## Elastic constant C12, elastic constant C44, shear modulus and basal-plane lattice thermal conductivity at 300 K of crystals that contain nitrogen

The table below lists the elastic constant C12, elastic constant C44, shear modulus and basal-plane lattice thermal conductivity at 300 K of 6 crystals that contain nitrogen, all calculated with PET-MAD-S 1.6 in UPET.

| crystal | structure | C12 (GPa) | C44 (GPa) | shear modulus (GPa) | basal-plane lattice thermal conductivity at 300 K (W/(m K)) |
|---|---|---|---|---|---|
| GaAlN2 | R-3m | 137.3 | 147.1 | 173 | 12.8 |
| Ge5SnN8 | R-3m | 119.4 | 140.3 | 155 | 27.9 |
| ScAl2InN4 | R-3m | 133.6 | 139.7 | 152 | 12.8 |
| LuScInN3 | I4mm | 63.1 | 137.2 | 131 | 15.3 |
| ScAl5N6 | P3m1 | 114.5 | 62.4 | 89 | 125.7 |
| SrMg2N2 | P-3m1 | 44.1 | 84.1 | 74 | 11.1 |

The highest elastic constant C12 belongs to GaAlN2 (137.3 GPa), the lowest elastic constant C12 to SrMg2N2 (44.1 GPa). Most crystals with a higher shear modulus also show a higher elastic constant C12, but this holds as a tendency rather than a rule. An example that breaks the trend is Ge5SnN8, which has a higher shear modulus than ScAl2InN4 (155 GPa and 152 GPa) but an elastic constant C12 that is lower (119.4 GPa and 133.6 GPa). Averaged over the 3 crystals that contain aluminium, the elastic constant C12 is 128.5 GPa. For the remaining crystals the average is 75.5 GPa.